Computed outward shift of the neighbours, defect formation energy and maximum shift of a host atom of selected point defects in crystals that contain germanium

Using MACE at the MACE-MPA-0+D3(BJ) level, we calculated the outward shift of the neighbours, defect formation energy and maximum shift of a host atom of 9 point defects in crystals that contain germanium. The values are listed below.

| crystal | crystal structure | defect | mean outward shift of neighbours (Å) | defect formation energy (eV) | max. shift of a host atom (Å) |
|---|---|---|---|---|---|
| Zn2GeSnO6 | R3 | Ge vacancy, cell of 39 atoms | 0.15 | 9.77 | 0.34 |
| Sr3GeO5 | P-43m | Ge vacancy, cell of 35 atoms | 0.27 | 10.18 | 0.27 |
| SiGe5N8 | Pm | N vacancy (site 4 of 8), cell of 27 atoms | -0.12 | 2.25 | 0.15 |
| Si3Ge3N8 | Pm | Si vacancy (site 1 of 3), cell of 27 atoms | 0.42 | 10.61 | 0.88 |
| Mg2SiGeN4 | Pc | N vacancy (site 3 of 4), cell of 31 atoms | -0.08 | 3.54 | 0.27 |
| ZnGeAs2 | I-42d | Ge vacancy, cell of 31 atoms | -0.41 | 2.32 | 0.42 |
| Zn4Si3GeN8 | P1 | N vacancy (site 2 of 8), cell of 31 atoms | -0.11 | 3.39 | 0.30 |
| Zr3Ge3N8 | R-3m | Zr vacancy (4-fold site), cell of 27 atoms | 0.03 | 8.38 | 0.23 |
| Sr4CdHgGe2 | R-3m | Sr vacancy (next to 1 Cd, 4 Ge and 3 Hg), cell of 31 atoms | -0.48 | 1.67 | 3.32 |

At the top of the range for defect formation energy is the Si vacancy in Si3Ge3N8, with 10.61 eV. At the bottom is the Sr vacancy in Sr4CdHgGe2, with 1.67 eV. Crystals with a larger outward shift of the neighbours tend to have a higher defect formation energy as well, although the trend is not perfect. The trend does not hold everywhere. Compare the N vacancy in SiGe5N8 and the Ge vacancy in ZnGeAs2, with an outward shift of the neighbours of -0.12 Å and -0.41 Å respectively. Although the N vacancy in SiGe5N8 has the larger outward shift of the neighbours, its defect formation energy of 2.25 eV is lower than the 2.32 eV found for the Ge vacancy in ZnGeAs2. Only neutral defects are included, and the energies assume that atoms are exchanged with the pure elements.